For this exercise we take 10 crystals of three elements and tabulate their mean nearest-neighbour distance and density, values that were calculated with LDA using SIESTA. Unlike the other columns, the mean atomic mass needs no calculation of this kind, since it follows from the formula.

| crystal | structure | mean nearest-neighbour distance (Å) | mean atomic mass (u) | density (g/cm³) |
|---|---|---|---|---|
| MgPbSe2 | R3m | 2.651 | 97.36 | 5.195 |
| ZrGe3Sn4 | P3m1 | 2.640 | 97.99 | 5.501 |
| Al2CuRh | P4/mmm | 2.545 | 55.10 | 7.178 |
| CrCdSe2 | R3m | 2.501 | 80.59 | 5.342 |
| BeSnAs2 | R3m | 2.364 | 69.39 | 5.303 |
| In4AsN3 | Amm2 | 2.219 | 72.03 | 6.644 |
| KSbO3 | R-3 | 2.121 | 41.77 | 4.614 |
| Na3Li5O4 | P-43m | 2.107 | 13.97 | 2.295 |
| SiSn3C4 | P3m1 | 1.987 | 54.03 | 6.264 |
| IrRuO4 | P-42_1m | 1.928 | 59.55 | 9.713 |

The density ranges from 2.295 g/cm³ for Na3Li5O4 up to 9.713 g/cm³ for IrRuO4. Sorting the crystals by density leaves the mean atomic mass scattered, so within this table the two are not clearly related.